A table of effective hole masses for crystals that contain selenium

The table lists the effective hole masses of 9 crystals that contain selenium, calculated with WC in GPAW. The calculations used crystal structures that had been relaxed beforehand with r2SCAN. The column for mean atomic mass follows from the formula of each crystal and does not depend on the calculations.

| crystal | structure | mean atomic mass (u) | hole mass (mₑ) |
|---|---|---|---|
| Zn3Te2Se | Imm2 | 88 | 0.186 |
| GeSnTeSe | R3m | 99 | 0.208 |
| NaIn2AgSe4 | I-4 | 85 | 0.269 |
| Zn2BeSeS2 | P3m1 | 47 | 0.350 |
| LiScSe2 | I4_1/amd | 52 | 0.368 |
| LiGaSe2 | Pna2_1 | 59 | 0.526 |
| LiInSe2 | Pna2_1 | 70 | 0.557 |
| LiAlSe2 | Pna2_1 | 48 | 0.693 |
| BiSeCl | Pnma | 108 | 1.424 |

The largest effective hole mass belongs to BiSeCl, at 1.424 mₑ, while Zn3Te2Se has the smallest, at 0.186 mₑ. Comparing the mean atomic mass with the effective hole mass across the table reveals no clear pattern. The effective hole mass does not change in one direction along the series LiAlSe2 0.693 mₑ, LiGaSe2 0.526 mₑ, LiInSe2 0.557 mₑ, although only one element moves down its group.